Calculated density and formation energy for crystals of two elements

This file holds density and formation energy for 12 crystals of two elements. The values come from SevenNet-l3i5 calculations run in SevenNet. Note on mean atomic mass: it is derived from the formula alone.

| crystal | structure | mean atomic mass (u) | density (g/cm³) | formation energy (eV/atom) |
|---|---|---|---|---|
| In3Pd2 | P-3m1 | 111 | 8.9 | −0.483 |
| Ag2Se | antifluorite | 98 | 7.2 | −0.052 |
| CoTe | NiAs type | 93 | 8.8 | −0.100 |
| AlPd3 | Cu3Au type | 87 | 9.6 | −0.620 |
| TaSi2 | P6_222 | 79 | 8.9 | −0.479 |
| Cu2Se | Cmcm | 69 | 6.2 | −0.039 |
| CoAs | Pnma | 67 | 8.3 | −0.329 |
| SiSe2 | Fdd2 | 62 | 3.2 | −0.458 |
| PdS2 | I4_1/amd | 57 | 4.3 | 0.018 |
| LaAl3 | P6_3/mmc | 55 | 4.1 | −0.475 |
| Sc2O3 | R-3c | 28 | 3.8 | −3.523 |
| MgO | wurtzite | 20 | 2.7 | −2.622 |

The table shows a trend. Where the mean atomic mass is higher, the density is mostly higher. Ag2Se is an exception. Its mean atomic mass is higher than that of TaSi2 (98 u against 79 u). Yet its density is lower: 7.2 g/cm³ against 8.9 g/cm³. Ag2Se has heavier atoms than TaSi2, but a lower density. The atoms in Ag2Se are spread over more space: 22.5 Å³ per atom, compared with 14.7 Å³. That accounts for the difference.